## Computed effective electron mass, mean nearest-neighbour distance and effective hole mass of crystals with the rock-salt structure

Here 6 crystals with the rock-salt structure are listed with effective electron mass, mean nearest-neighbour distance and effective hole mass. These values were calculated in VASP 6.6.1 with HSE06. No calculation enters the mean atomic mass. It is fixed by the composition.

| crystal | electron mass (mₑ) | mean nearest-neighbour distance (Å) | hole mass (mₑ) | mean atomic mass (u) |
|---|---|---|---|---|
| AlN | 0.379 | 2.0154 | 0.558 | 20.49 |
| CaO | 0.543 | 2.4040 | 0.837 | 28.04 |
| SrO | 0.502 | 2.5830 | 0.848 | 51.81 |
| BaO | 0.493 | 2.7649 | 0.952 | 76.66 |
| PbSe | 0.147 | 3.0856 | 0.134 | 143.09 |
| PbTe | 0.143 | 3.2572 | 0.121 | 167.40 |

Ranking by the mean nearest-neighbour distance gives exactly the ranking by the mean atomic mass.